Calculations with PET-OMat-S in UPET 0.3.1 gave the bulk modulus, density and Young's modulus of 11 crystals that contain platinum, which are listed here.

<table>
<tr><th>crystal</th><th>structure</th><th>bulk modulus (GPa)</th><th>density (g/cm³)</th><th>Young's modulus (GPa)</th></tr>
<tr><td>FeCoNi9Pt</td><td>P3m1</td><td>188.67</td><td>10.2</td><td>234.4</td></tr>
<tr><td>Pt3Si2</td><td>Cmcm</td><td>202.94</td><td>14.0</td><td>190.9</td></tr>
<tr><td>CoPtSiGe</td><td>P2_1/m</td><td>163.41</td><td>10.3</td><td>178.6</td></tr>
<tr><td>NiPdPt6Si8</td><td>Cm</td><td>167.52</td><td>10.9</td><td>168.4</td></tr>
<tr><td>Ni2PtRuSi2Ge2</td><td>P1</td><td>157.16</td><td>9.0</td><td>162.5</td></tr>
<tr><td>YAlPt</td><td>P-62m</td><td>106.30</td><td>8.6</td><td>93.3</td></tr>
<tr><td>La2AlPt3</td><td>R-3m</td><td>118.02</td><td>12.2</td><td>89.4</td></tr>
<tr><td>YMgPt</td><td>P-62m</td><td>82.58</td><td>8.0</td><td>76.9</td></tr>
<tr><td>Fe9Pt2Ge</td><td>Cmmm</td><td>141.10</td><td>10.5</td><td>72.9</td></tr>
<tr><td>AlInPt</td><td>half-Heusler</td><td>108.15</td><td>9.3</td><td>65.9</td></tr>
<tr><td>Al12Cu3Pt</td><td>Im-3m</td><td>106.21</td><td>4.9</td><td>57.5</td></tr>
</table>

Of the crystals listed, Pt3Si2 has the highest density (14.0 g/cm³) and Al12Cu3Pt the lowest density (4.9 g/cm³). Crystals with a higher bulk modulus tend to have a higher density. The tendency does not hold for FeCoNi9Pt and La2AlPt3. The bulk modulus of FeCoNi9Pt is higher, 188.67 GPa against 118.02 GPa, but its density, 10.2 g/cm³, is lower than that of La2AlPt3, 12.2 g/cm³. Although AlInPt and Al12Cu3Pt differ little in bulk modulus, with 108.15 GPa and 106.21 GPa, the density is 9.3 g/cm³ for AlInPt and 4.9 g/cm³ for Al12Cu3Pt.